**Computed formation energy and band gap of selected crystals that contain indium**

This entry collects calculated values of the formation energy and band gap for 15 crystals that contain indium. All calculations were carried out in CP2K at the LDA level. Calculations of this kind do not establish whether all of these crystals can be made, and some of them exist only on paper.

```
crystal      structure  formation energy (eV/atom)  band gap (eV)
Y6InPbC2        P4/mmm                     -0.6551          0.000
In4Sb3As          Amm2                     -0.1186          0.000
Ga2InAs3         I-4m2                     -0.2694          0.000
In4As3N           Amm2                     -0.0576          0.000
In2Te2S            R3m                     -0.3648          0.000
In5As3N2            C2                     -0.1137          0.000
GaIn4As5          Imm2                     -0.2216          0.000
GaInTe2          P-3m1                     -0.3034          0.000
AlGa2In2As5        R3m                     -0.2867          0.000
Sc5InN6          P-3m1                     -1.9934          0.192
Sc6InN7           Immm                     -2.0478          0.233
AlGaIn2N4           Pm                     -0.6514          0.754
Sc2InN3           Immm                     -1.5705          1.003
Sc2GaInN4         P2/m                     -1.2323          1.514
YAl3In2N6           Cm                     -1.1749          1.634
```

Crystals with a larger band gap tend, on the whole, to have a lower formation energy. YAl3In2N6 and Sc6InN7 illustrate that the relation is not strict: YAl3In2N6 has the larger band gap of the two (1.634 eV against 0.233 eV), yet the higher formation energy (-1.1749 eV/atom against -2.0478 eV/atom). Averaged over the 4 crystals that contain scandium, the formation energy is -1.7110 eV/atom. For the others it is -0.3834 eV/atom. Of all entries, the formation energy is highest for In4As3N and lowest for Sc6InN7, the values being -0.0576 eV/atom and -2.0478 eV/atom respectively.